**A comparison of formation energy and volume per atom across crystals of space group Im-3m**

Calculations with PBE in VASP 6.6.1 provide the formation energy and volume per atom of 9 crystals of space group Im-3m, which are set out in the table below. Unlike the other columns, the mean atomic mass is not calculated but simply follows from the formula of each crystal.

| crystal | mean atomic mass (u) | formation energy (eV/atom) | volume per atom (Å³) |
|---|---|---|---|
| Au7Mo | 184.34 | 0.266 | 18.1 |
| Dy4Fe6RhGe6 | 89.63 | −0.478 | 16.3 |
| Er4Ga6Ni7 | 88.13 | −0.569 | 16.1 |
| Er3Al2Ni6 | 82.54 | −0.589 | 15.8 |
| Pr3Zn2Fe6 | 80.78 | 0.038 | 17.5 |
| Lu4Al6Ga6Co | 78.77 | −0.478 | 17.9 |
| Y4CrGa12 | 73.19 | −0.504 | 19.0 |
| Zr4Ni7Ge6 | 71.27 | −0.628 | 14.8 |
| LiMg3Ag4 | 63.92 | −0.249 | 18.0 |

- The largest volume per atom in the table is found for Y4CrGa12, namely 19.0 Å³, and the smallest for Zr4Ni7Ge6, namely 14.8 Å³.
- The volume per atom and the formation energy broadly move together in this set, so that crystals with a larger volume per atom mostly show a higher formation energy as well.
- The comparison between Y4CrGa12 and Pr3Zn2Fe6 does not fit this picture. The volume per atom of Y4CrGa12 is 19.0 Å³, larger than the 17.5 Å³ of Pr3Zn2Fe6, but the formation energy of Y4CrGa12 is lower, at −0.504 eV/atom compared with 0.038 eV/atom.
- Taken as a group, the 3 crystals that contain nickel show a mean volume per atom of 15.6 Å³, compared with 17.8 Å³ for the others.